## Crystals of space group C2/m: mean nearest-neighbour distance and maximum atomic spin moment

Here 11 crystals of space group C2/m are set side by side by their mean nearest-neighbour distance and maximum atomic spin moment. Every value was computed with PBE using VASP. Whether all of these crystals can be produced is a question such calculations leave open. Some of them are, for now, purely hypothetical.

```
crystal        mean nearest-neighbour distance (Å)  max. spin moment of an atom (μB)
MnFe2CoNi2Pt2                               2.6141                              3.22
CrAgO2                                      2.0342                              2.72
FeRuSb2O6                                   2.0052                              3.27
Fe3Ni2                                      2.4371                              2.60
FeCuPt2O4                                   1.9461                              1.38
Mn4ZnO8                                     1.9469                              3.83
TiCu                                        2.5272                              0.51
Mn3FeTe4                                    2.8052                              3.89
Na2VNiO4                                    2.0675                              1.47
Ni5Pd                                       2.4858                              0.70
Ni5Au2                                      2.5915                              0.55
```

The mean nearest-neighbour distance and the maximum atomic spin moment show no clear connection in this table. At one end of the range stands Mn3FeTe4, whose maximum atomic spin moment of 3.89 μB is the largest here. At the other end is TiCu, with 0.51 μB. A near tie in mean nearest-neighbour distance (2.6141 Å for MnFe2CoNi2Pt2, 2.5915 Å for Ni5Au2) does not carry over to the maximum atomic spin moment, which is 3.22 μB for MnFe2CoNi2Pt2 and 0.55 μB for Ni5Au2.